### Minimum direct gaps of crystals of space group R3m

The table below collects the minimum direct gaps for 7 crystals of space group R3m, computed with optB86b-vdW in VASP. For the structures, we used ones already relaxed with PBE+D3(BJ), a separate method from the one used here. The mean atomic mass column isn't a calculated result, since it simply follows from the formula.

| crystal | minimum direct gap (eV) | mean atomic mass (u) |
|---|---|---|
| RbNaCl2O8 | 4.42 | 26 |
| RbNaBr2O8 | 2.14 | 33 |
| RbNaI2O8 | 2.34 | 41 |
| MoS2 | 1.78 | 53 |
| MoSe2 | 1.54 | 85 |
| Ga2TeSe | 0.25 | 87 |
| BiSbTeSe2 | 0.34 | 123 |

- Of all the crystals here, RbNaCl2O8 gives the largest minimum direct gap, 4.42 eV, and Ga2TeSe the smallest minimum direct gap, 0.25 eV.
- As a rough rule in this table, a higher mean atomic mass goes along with a smaller minimum direct gap, with some exceptions.
- Not every pair fits. With 41 u, RbNaI2O8 has a higher mean atomic mass than RbNaBr2O8 (33 u), and still its minimum direct gap of 2.34 eV is larger than that of RbNaBr2O8, 2.14 eV.
- Look at this series, where one element moves down its group and nothing else changes: RbNaCl2O8 4.42 eV, RbNaBr2O8 2.14 eV, RbNaI2O8 2.34 eV. The minimum direct gap goes up at some steps and down at others.
- The 3 crystals that contain oxygen have a mean minimum direct gap of 2.97 eV, and the rest a mean of 0.98 eV.